**Calculated effective electron mass, effective hole mass, band gap and density of crystals that contain thallium**

The following table summarises calculated effective electron mass, effective hole mass, band gap and density for 8 crystals that contain thallium, obtained with r2SCAN in VASP 6.6.1.

| crystal | structure | electron mass (mₑ) | hole mass (mₑ) | band gap (eV) | density (g/cm³) |
|---|---|---|---|---|---|
| TlF | CsCl type | 0.235 | 0.245 | 1.710 | 9.821 |
| Y2Tl2S3O | Pm | 0.652 | 0.453 | 1.701 | 5.880 |
| Tl4Se3S | Fmm2 | 0.244 | 0.496 | 0.455 | 7.839 |
| Tl2SeS | Ima2 | 0.270 | 0.518 | 0.601 | 7.675 |
| Tl3BiCl6 | Fm-3m | 0.693 | 0.194 | 1.847 | 4.773 |
| NaTlO | P6_3mc | 0.288 | 1.675 | 1.353 | 6.737 |
| TlPbBr3 | I4/mcm | 0.246 | 0.275 | 2.350 | 5.680 |
| TlCuO | P4_322 | 0.401 | 1.822 | 0.669 | 7.623 |

At 9.821 g/cm³, the density of TlF is highest among these crystals, and at 4.773 g/cm³, that of Tl3BiCl6 is lowest. On the whole, the density runs against the effective electron mass, with crystals of larger effective electron mass mostly showing a lower density. Comparing TlCuO with TlPbBr3 shows a departure from the tendency: TlCuO has the larger effective electron mass (0.401 mₑ versus 0.246 mₑ) but the higher density (7.623 g/cm³ versus 5.680 g/cm³).